**Calculated formation energies of crystals that contain selenium**

We calculated the formation energies of 8 crystals that contain selenium with rev-vdW-DF2 in Quantum ESPRESSO 7.5. The results are collected in the table below. The mean atomic mass follows from the chemical formula alone, so it is not a calculated result.

```
crystal             mean atomic mass (u)  formation energy (eV/atom)
ScGe2SbSe5 (P3m1)                     79                     -0.6597
Ta3MoTe2Se6 (Pmm2)                   114                     -0.6250
GaIn7TeSe7 (P3m1)                     97                     -0.4558
PtMoSnSe6 (R3)                        98                     -0.3386
CdPbSe2 (P-6m2)                      119                     -0.2975
BiSb3Te3Se3 (R3m)                    119                     -0.2288
W2Sn2TeSe7 (P3m1)                    107                     -0.1770
Re4Te5SeS2 (Pm)                      127                     -0.0518
```

In general, the formation energy is higher where the mean atomic mass is higher, although there are exceptions. Compare Ta3MoTe2Se6 and PtMoSnSe6. Ta3MoTe2Se6 has the higher mean atomic mass, 114 u against 98 u. Its formation energy, however, is lower: -0.6250 eV/atom against -0.3386 eV/atom.